**Maximum zone-centre phonon frequency without LO shift and formation energy across a set of crystals of space group P4mm**

The entries of the following table give the maximum zone-centre phonon frequency without LO shift and formation energy of 12 crystals of space group P4mm, as computed with MACE-MPA-0 in MACE 0.3.16.

| crystal | max. phonon at Γ, no LO shift (cm⁻¹) | formation energy (eV/atom) |
|---|---|---|
| KLaTaInO6 | 762.7 | −2.72 |
| YSc4AlN6 | 699.1 | −1.67 |
| YSc4InN6 | 601.0 | −1.51 |
| Mg2CdSnO4 | 598.5 | −1.76 |
| YSc4GaN6 | 595.7 | −1.52 |
| MgCd2SnO4 | 583.2 | −1.41 |
| Al5Ni2IrRu2 | 372.9 | −0.74 |
| Al2CoNi | 313.7 | −0.36 |
| NiPtSiGe | 278.1 | −0.36 |
| Ti2ZnPt | 270.8 | −0.52 |
| MnCoNi3Pt3 | 233.5 | −0.12 |
| In4Ag3Sn | 104.4 | 0.01 |

Sorting the crystals by formation energy reveals a general tendency for the maximum zone-centre phonon frequency without LO shift to be lower where the formation energy is higher. Comparing Al2CoNi with Ti2ZnPt shows a departure from the tendency: Al2CoNi has the higher formation energy (−0.36 eV/atom versus −0.52 eV/atom) but the higher maximum zone-centre phonon frequency without LO shift (313.7 cm⁻¹ versus 270.8 cm⁻¹). The 3 crystals that contain oxygen have a mean formation energy of −1.96 eV/atom, while the mean for the remaining crystals is −0.75 eV/atom.